### Table: formation energy and Fermi velocity for crystals of space group P4/mmm

Here are the calculated formation energy and Fermi velocity for 9 crystals of space group P4/mmm, obtained with AM05 in SIESTA.

```
crystal	formation energy (eV/atom)	mean Fermi velocity (×10⁵ m/s)
AgRu	0.6663	3.70
CuPbO2	-0.7895	4.28
CuScO2	-1.8838	5.26
AgMo	0.4990	5.94
SrCuO2	-1.8479	6.45
YHfRu2	-0.5065	7.05
TaMoC2	-0.3085	7.09
HfTaC2	-0.8786	8.09
InAg2Au	-0.1078	12.23
```

Of the crystals in the table, AgRu has the highest formation energy, 0.6663 eV/atom, and CuScO2 the lowest formation energy, -1.8838 eV/atom. Sorting by Fermi velocity does not sort the formation energy in any recognizable way. The 3 crystals that contain oxygen have a mean formation energy of -1.5071 eV/atom. For the others the mean is -0.1060 eV/atom.